**Table of maximum zone-centre phonon frequency without LO shift, density and volume per atom for crystals of space group P6_3/mmc**

The table lists the maximum zone-centre phonon frequency without LO shift, density and volume per atom of 7 crystals of space group P6_3/mmc, calculated with SevenNet-l3i5+D3(BJ) in SevenNet.

| crystal | max. phonon at Γ, no LO shift (cm⁻¹) | density (g/cm³) | volume per atom (Å³) |
|---|---|---|---|
| MoS2 | 474.41 | 5.080 | 17.443 |
| AlB2N3 | 1373.12 | 2.210 | 11.350 |
| WSe2 | 311.10 | 9.466 | 19.985 |
| Rb3W2Cl9 | 316.37 | 4.187 | 26.718 |
| Rb3Cr2Cl9 | 385.73 | 3.025 | 26.643 |
| InSe | 214.81 | 5.381 | 29.899 |
| WS2 | 438.73 | 7.835 | 17.517 |

In terms of maximum zone-centre phonon frequency without LO shift, AlB2N3 comes top with 1373.12 cm⁻¹ and InSe bottom with 214.81 cm⁻¹. The volume per atom and the maximum zone-centre phonon frequency without LO shift tend to move in opposite directions across the table. Rb3W2Cl9 and WSe2 run against this trend. The maximum zone-centre phonon frequency without LO shift of Rb3W2Cl9 is higher (316.37 cm⁻¹ versus 311.10 cm⁻¹), while its volume per atom is larger (26.718 Å³ versus 19.985 Å³).